## Computed band gap, electron affinity and ionisation energy of films that contain chlorine

This memo covers 9 films that contain chlorine. For each one the table gives band gap, electron affinity and ionisation energy, as calculated with r2SCAN in VASP. We did not relax the structures in this step. That had already been done with PBEsol.

```
crystal          crystal structure                               film  band gap (eV)  electron affinity (eV)  ionisation energy (eV)
Li4BrCl3(010)                 C2/m                              3.6 Å            5.8                   1.395                     7.2
BaCSNCl(010)                P2_1/m                              6.9 Å            4.3                   1.336                     5.6
KClO3(010)                       –             11 Å, O at the surface            5.7                   1.415                     7.1
SiGe2Cl(001)                     –  10 Å, H-capped, Cl at the surface            1.0                   5.006                     6.0
CsKCl2(110)                      –             9 Å, Cs at the surface            4.7                   0.412                     5.1
K3Se2Cl3O7(010)                  –             8 Å, Se at the surface            2.7                   3.325                     6.0
NaCl(001)                        –            14 Å, Na at the surface            5.9                   1.090                     7.0
Li4NCl(11-20)                 R-3m                              3.6 Å            1.1                   1.648                     2.8
BaCl2(001)                    Pnma                             18.7 Å            5.7                   1.198                     6.9
```

The largest band gap in the table belongs to NaCl(001), at 5.9 eV, and the smallest to SiGe2Cl(001), at 1.0 eV. Sorting by band gap mostly sorts by ionisation energy as well: crystals with a larger band gap generally show a higher ionisation energy. CsKCl2(110) goes against this: its band gap is larger than that of SiGe2Cl(001) (4.7 eV against 1.0 eV), yet its ionisation energy is lower (5.1 eV against 6.0 eV).